## Table of mean nearest-neighbour distance, formation energy, lattice parameter c and band gap for crystals of space group Pmmm that contain fluorine

I calculated the mean nearest-neighbour distance, formation energy, lattice parameter c and band gap of 7 crystals of space group Pmmm that contain fluorine with LDA in CP2K, and the table below lists the results.

```
crystal     mean nearest-neighbour distance (Å)  formation energy (eV/atom)   c (Å)  band gap (eV)
Mg3ZnF8                                   1.975                     -3.3622  6.5071          5.107
Mg3CdF8                                   2.000                     -3.2628  6.7209          4.530
Mg3HgF8                                   2.006                     -3.0496  6.8574          2.511
ZnCd2Br4F2                                2.314                     -1.3408  8.2338          1.459
Sn2NClF4                                  2.090                     -1.2547  8.3765          0.000
Sn2BrNF4                                  2.123                     -1.1653  8.3770          0.000
Sn2INF4                                   2.177                     -1.0412  8.3752          0.000
```

As a rough rule, a larger band gap comes with a smaller lattice parameter c in these crystals.